We calculated the transverse speed of sound, volume per atom, bulk modulus and density of 10 crystals that contain silver with EAM. The calculations were run in LAMMPS 22 Jul 2025. The results are in the table.

| crystal | structure | transverse speed of sound (km/s) | volume per atom (Å³) | bulk modulus (GPa) | density (g/cm³) |
|---|---|---|---|---|---|
| Al5Ag | P2/m | 2.591 | 16.6 | 91 | 4.04 |
| AlCoAg | P3m1 | 2.544 | 14.9 | 133 | 7.18 |
| Al3Ag | Cu3Au type | 2.420 | 16.7 | 96 | 4.69 |
| Co3Ag | Cu3Au type | 2.404 | 12.9 | 160 | 9.17 |
| TiCu4Ag | F-43m | 2.395 | 13.9 | 114 | 8.18 |
| CoAg | Fdd2 | 2.096 | 14.3 | 142 | 9.70 |
| Cu2AgPt | P2 | 1.852 | 13.6 | 133 | 13.08 |
| Ag3Pt | Cu3Au type | 1.809 | 15.9 | 141 | 13.52 |
| NiCu2Ag | P2/m | 1.575 | 13.3 | 114 | 9.14 |
| AgAu2Pt3 | C2 | 1.510 | 15.6 | 218 | 19.26 |

In most cases, a higher transverse speed of sound goes with a lower density. There may be exceptions. Compare CoAg with NiCu2Ag. The transverse speed of sound is higher for CoAg (2.096 km/s) than for NiCu2Ag (1.575 km/s). But the density of CoAg (9.70 g/cm³) is higher than that of NiCu2Ag (9.14 g/cm³). The 3 crystals that contain aluminium have a mean transverse speed of sound of 2.518 km/s. For the rest, the mean is 1.949 km/s.